Single layers: density of states near the Fermi level and maximum atomic spin moment

For 9 single layers, we calculated the density of states near the Fermi level and maximum atomic spin moment. The calculations used LDA and were carried out in VASP 6.6.1. The geometries used here were relaxed in advance with PBEsol.

| crystal | DOS within 0.2 eV of the Fermi level (states/eV per atom) | max. spin moment of an atom (μB) |
|---|---|---|
| Hf2MoSnS8 | 0.48 | 0.0 |
| V3Se4S2 | 0.72 | 0.5 |
| YVS6 | 0.38 | 0.7 |
| NiO | 0.96 | 0.7 |
| Hf2VSnS8 | 0.37 | 0.9 |
| FeRhO4 | 0.91 | 1.8 |
| FeNiO4 | 0.39 | 1.8 |
| FeCoO4 | 0.68 | 1.9 |
| FeCuO4 | 0.45 | 1.9 |

In this table, the maximum atomic spin moment and the density of states near the Fermi level show no clear relation. On average, the maximum atomic spin moment is 1.9 μB for the 4 crystals that contain iron. For the rest, it is 0.6 μB.